# Calculated density of states near the Fermi level, density and mean nearest-neighbour distance of crystals of space group R-3m that contain ruthenium

With r2SCAN in the unnamed code, the density of states near the Fermi level, density and mean nearest-neighbour distance were calculated for 12 crystals of space group R-3m that contain ruthenium, and the table collects the results. The mean atomic mass comes from the formula, not from the calculations.

```
crystal,DOS within 0.2 eV of the Fermi level (states/eV per atom),mean atomic mass (u),density (g/cm³),mean nearest-neighbour distance (Å)
RhRu,1.0,102.0,12.447,2.67
RuMo,1.0,98.5,11.217,2.74
Pt3Ru2,1.0,157.5,17.910,2.67
NiRu,1.2,79.9,10.905,2.57
Nb3Ru2N5,0.3,55.1,8.846,2.15
TiNbAl2Ru4,0.5,74.9,8.749,2.62
IrRu,0.9,146.6,17.574,2.69
V2Ir3Ru3,0.8,122.7,14.957,2.68
Ru,0.8,101.1,12.405,2.63
Al2Cu3Ru3,0.7,68.5,8.873,2.47
Al2RuB6,0.4,24.4,4.781,1.94
AgRu,1.3,104.5,11.417,2.72
```

No crystal in the table exceeds the density of Pt3Ru2 (17.910 g/cm³), and none falls below that of Al2RuB6 (4.781 g/cm³). As a tendency, crystals whose density is higher also have a higher mean atomic mass. The tendency does not hold for RhRu and AgRu: the density of RhRu is higher (12.447 g/cm³ against 11.417 g/cm³), but its mean atomic mass, 102.0 u, is lower than that of AgRu, 104.5 u. AgRu owes its lower density relative to RhRu to the room its atoms take up: 15.20 Å³ per atom, compared with 13.61 Å³. Since density is mass per atom over volume per atom, this outweighs the heavier atoms. The mean density is 7.468 g/cm³ for the 3 crystals that contain aluminium and 13.075 g/cm³ for all others.